Films that contain palladium: work function and density of states near the Fermi level

This section collects work function and density of states near the Fermi level for 10 films that contain palladium. The values are results of PBE calculations carried out with CP2K. Structural relaxation had been done separately, with PBEsol, prior to the calculations reported here.

```
crystal	crystal structure	film	work function (eV)	DOS within 0.2 eV of the Fermi level (states/eV per atom)
LaZnPd2(10-10)	P6_3/mmc	11.4 Å	3.18	0.5
TiZn2Pd(110)	P4/mmm	8.5 Å	4.30	0.9
PdBi(10-10)	NiAs type	7.4 Å	4.31	0.8
Ni2PdPtSi4(010)	–	12 Å, Pd at the surface	4.36	0.5
PdSi(010)	Pnma	5.2 Å	4.54	0.4
Fe2PdPt(110)	Pmmm	8.7 Å	4.63	0.8
NbPd3(100)	I4/mmm	3.9 Å	4.73	1.2
NiPd2IrSi2(11-20)	P3m1	7.9 Å	4.85	0.5
PdPt5Ge3(010)	Amm2	11.6 Å	5.05	0.3
PdIr(10-11)	R-3m	7.1 Å	5.12	1.3
```

At the upper end of the work function column stands PdIr(10-11) with 5.12 eV. At the lower end stands LaZnPd2(10-10) with 3.18 eV. Comparing the density of states near the Fermi level with the work function across the table reveals no consistent pattern.